Calculations with SCAN in VASP 6.6.1 supplied the band gaps shown below for 18 crystals that contain oxygen. The geometries were taken from an earlier relaxation with PBE+D3(BJ). The mean atomic mass requires no calculation beyond the formula itself.

| crystal | band gap (eV) | mean atomic mass (u) |
|---|---|---|
| VOF3 (P2_1/c) | 3.62 | 25 |
| VOF3 (P4_1) | 3.38 | 25 |
| CdSnO2 (P4mm) | 0.69 | 66 |
| As2Te2O (P4/nmm) | 0.00 | 84 |
| ZnO (P4_2/mnm) | 1.10 | 41 |
| SnPbO2 (P4/nmm) | 0.65 | 89 |
| ZnO (P6_3/mmc) | 0.99 | 41 |
| VOF3 (Pnc2) | 2.41 | 25 |
| ZnSnO2 (P4mm) | 1.70 | 54 |
| AgIO4 (I-42m) | 0.27 | 50 |
| MgSnO2 (Amm2) | 0.92 | 44 |
| CdPbO2 (P4mm) | 1.69 | 88 |
| CuSnO2 (P4mm) | 0.00 | 54 |
| ZnO (rock salt) | 1.35 | 41 |
| ZnO (wurtzite) | 1.11 | 41 |
| MgPbO2 (Amm2) | 0.88 | 66 |
| SiCO4 (Cmmm) | 2.52 | 17 |
| VOF3 (P-42_1m) | 3.59 | 25 |

A mean band gap of 3.25 eV is found for the 4 crystals that contain vanadium, and one of 0.99 eV for the remainder. The mean atomic mass and the band gap broadly move in opposite directions: where the former is higher, the latter is usually smaller. The tendency does not hold for CdPbO2 and AgIO4. With a mean atomic mass of 88 u, CdPbO2 exceeds AgIO4 (50 u), while its band gap of 1.69 eV is larger than the 0.27 eV of AgIO4. Another exception concerns ZnSnO2 and ZnO (P6_3/mmc). Of the two, ZnSnO2 has the higher mean atomic mass, 54 u as opposed to 41 u, whereas its band gap is larger: 1.70 eV for ZnSnO2 and 0.99 eV for ZnO (P6_3/mmc).